Listed: ionisation energy, electron affinity and band gap of 14 films with (11-20) faces, computed with PBE0 in the unnamed plane-wave code. Relaxation of the structures was done earlier, with PBEsol, a different method.

| crystal | crystal structure | film | ionisation energy (eV) | electron affinity (eV) | band gap (eV) |
|---|---|---|---|---|---|
| Pb5Te2Se2S(11-20) | R3m | 6.6 Å | 5.1 | 3.52 | 1.6 |
| Al2TeC(11-20) | R3m | 10.8 Å | 5.3 | 3.39 | 1.9 |
| GaIn3N4(11-20) | R3m | 8.6 Å | 6.2 | 4.13 | 2.0 |
| Sc3InN4(11-20) | R-3m | 8.0 Å | 4.5 | 2.40 | 2.1 |
| AlIn4Sb2P3(11-20) | R3m | 8.6 Å | 5.7 | 3.41 | 2.3 |
| AlGa4Sb5(11-20) | R3m | 4.3 Å | 5.6 | 3.28 | 2.3 |
| Sc2AlInN4(11-20) | R-3m | 7.9 Å | 4.7 | 2.39 | 2.3 |
| YScInN3(11-20) | P3m1 | 10.0 Å | 4.5 | 1.90 | 2.6 |
| Zn5Te3S2(11-20) | R3m | 8.2 Å | 6.3 | 2.81 | 3.5 |
| AlBiO3(11-20) | R3c | 10.7 Å | 6.9 | 2.94 | 4.0 |
| MgGaInO4(11-20) | R3m | 8.4 Å | 7.3 | 3.23 | 4.1 |
| ScZnInO4(11-20) | R3m | 8.5 Å | 6.7 | 2.52 | 4.2 |
| ZnS(11-20) | P6_3mc | 9.5 Å | 7.2 | 2.69 | 4.5 |
| LaAlO3(11-20) | R-3c | 10.7 Å | 7.6 | 1.66 | 6.0 |

- The largest band gap is found for LaAlO3(11-20) (6.0 eV), the smallest for Pb5Te2Se2S(11-20) (1.6 eV).
- Where the band gap is larger, the ionisation energy is usually higher as well.
- Compare YScInN3(11-20) (band gap 2.6 eV, ionisation energy 4.5 eV) with GaIn3N4(11-20) (band gap 2.0 eV, ionisation energy 6.2 eV). YScInN3(11-20) has the larger band gap, yet the lower ionisation energy.
- The tendency is also broken by Sc3InN4(11-20) and Pb5Te2Se2S(11-20). The band gap of Sc3InN4(11-20) is larger than that of Pb5Te2Se2S(11-20) (2.1 eV compared with 1.6 eV), yet Sc3InN4(11-20) shows a lower ionisation energy (4.5 eV compared with 5.1 eV).
- A mean band gap of 4.6 eV is found for the 4 crystals that contain oxygen, against 2.5 eV for the rest.